## Computed net spin moment per atom and band gap on the k-point mesh, crystals of space group P-1

The table below gives calculated net spin moment per atom and band gap on the k-point mesh for 16 crystals of space group P-1, obtained with r2SCAN as implemented in VASP 6.6.1. Structures were taken as relaxed with PBE+U prior to the calculations reported here. Zero stands for any gap under 0.1 eV. Please note that the mean atomic mass is fixed by the formula alone and is not one of the calculated quantities.

| crystal | mean atomic mass (u) | net moment per atom (μB) | gap on the k-point mesh (eV) |
|---|---|---|---|
| V2MnP4O14 | 24.0 | 0.428 | 0.76 |
| NaLiV4O8 | 25.8 | 0.429 | 0.18 |
| CaV3NiO10 | 27.4 | 0.200 | 0.66 |
| Na3Mn2FeO6 | 27.6 | 0.000 | 0.84 |
| Na6CrNi5O12 | 28.1 | 0.333 | 0.00 |
| CrFeF5 | 29.0 | 0.000 | 0.61 |
| K5Cr8O16 | 29.9 | 0.724 | 0.00 |
| SrV3MnO10 | 30.4 | 0.267 | 0.69 |
| Sr2Ni7F18 | 34.4 | 0.074 | 3.12 |
| K4Co3O5 | 34.4 | 0.000 | 0.73 |
| BaAl2Ni2O7 | 35.1 | 0.000 | 1.03 |
| CrCo6O8 | 35.6 | 1.344 | 0.00 |
| YVGeO5 | 36.6 | 0.250 | 0.44 |
| Sr2CoSe3O9 | 41.0 | 0.000 | 1.83 |
| Rb2CrI6O18 | 47.1 | 0.074 | 0.39 |
| VTl2I6O18 | 55.9 | 0.037 | 0.81 |

The 5 crystals that contain chromium have a mean net spin moment per atom of 0.495 μB. For the remaining entries the mean is 0.153 μB. Sorting the table by band gap on the k-point mesh shows that the net spin moment per atom is mostly smaller where the band gap on the k-point mesh is larger, though not in every case. One counter-example is V2MnP4O14, whose band gap on the k-point mesh of 0.76 eV is larger than the 0.39 eV of Rb2CrI6O18. Even so, its net spin moment per atom is larger, at 0.428 μB compared with 0.074 μB.

Please bear in mind that some of these crystals exist only on paper, and calculations like these do not show which can be made.